Table of minimum direct gaps for crystals that contain bromine

Below are minimum direct gaps for 13 crystals that contain bromine. They come from calculations with PW91, carried out in FLEUR. All structures had first been relaxed using PBE. The mean atomic masses were worked out from the formulas alone.

| crystal | structure | mean atomic mass (u) | minimum direct gap (eV) |
|---|---|---|---|
| SrLi4S2Br2 | P4/mmm | 38 | 2.67 |
| SrLi4Se2Br2 | P4/mmm | 48 | 2.71 |
| LiBr | NiAs type | 43 | 4.89 |
| KBr | rock salt | 60 | 4.33 |
| Na2BrF | Pmmn | 36 | 3.28 |
| CsPbBr3 | cubic perovskite | 116 | 1.78 |
| Sr2BrN | R-3m | 67 | 1.98 |
| BaCu2PBr | I4mm | 75 | 0.71 |
| Cs2CuAsBr6 | Fm-3m | 88 | 1.15 |
| TaBrO2 | P4/mmm | 73 | 2.06 |
| LuBi2BrO4 | P4/mmm | 92 | 1.69 |
| LiAg3Br4 | C2/m | 81 | 1.24 |
| Bi4PBrO4 | C2/m | 101 | 0.45 |

The minimum direct gap is largest for LiBr, with 4.89 eV, and smallest for Bi4PBrO4, with 0.45 eV. Broadly, a larger minimum direct gap comes with a lower mean atomic mass in this table, although the pattern is not strict. Compare CsPbBr3 and BaCu2PBr: minimum direct gap 1.78 eV and 0.71 eV, mean atomic mass 116 u and 75 u. Here the crystal with the larger minimum direct gap has the higher mean atomic mass, against the trend.